### Calculated density of states near the Fermi level and maximum atomic spin moment of films with (110) faces that contain nickel

Calculated values of density of states near the Fermi level and maximum atomic spin moment for 13 films with (110) faces that contain nickel are collected in the table. All calculations used PBEsol and were run in SIESTA.

```
crystal,crystal structure,film,DOS within 0.2 eV of the Fermi level (states/eV per atom),max. spin moment of an atom (μB)
MnNi2Sn(110),Heusler,4.2 Å,0.765,3.8
Mn2FeNi(110),P4mm,3.5 Å,0.876,3.7
MnFe2Ni2(110),–,"8 Å, Mn at the surface",1.042,3.8
FeNi2Pt(110),Pmmm,8.4 Å,1.067,3.1
Fe2Ni(110),I4/mmm,3.5 Å,1.076,2.9
CoNiCu2(110),Pmmm,8.1 Å,1.134,1.7
FeNiPt2(110),Pmmm,4.3 Å,1.168,3.3
CoNi(110),P4/mmm,10.3 Å,1.223,1.9
CoNiPd2(110),Pmm2,6.4 Å,1.316,2.1
FeNi2(110),–,"7 Å, Fe at the surface",1.391,3.0
NiCu(110),P4/nmm,3.5 Å,1.425,0.6
CoNi2Cu2(110),I4/mmm,5.2 Å,1.467,1.8
Ni(110),–,"7 Å, Ni at the surface",1.771,0.8
```

Crystals with a higher density of states near the Fermi level tend to have a smaller maximum atomic spin moment. Compared with CoNiCu2(110), FeNi2(110) has a higher density of states near the Fermi level (1.391 states/eV per atom against 1.134 states/eV per atom) but a larger maximum atomic spin moment (3.0 μB against 1.7 μB), contrary to the trend. A mean density of states near the Fermi level of 0.894 states/eV per atom is found for the 3 crystals that contain manganese, compared with 1.304 states/eV per atom for all others. The density of states near the Fermi level ranges from 0.765 states/eV per atom for MnNi2Sn(110) to 1.771 states/eV per atom for Ni(110).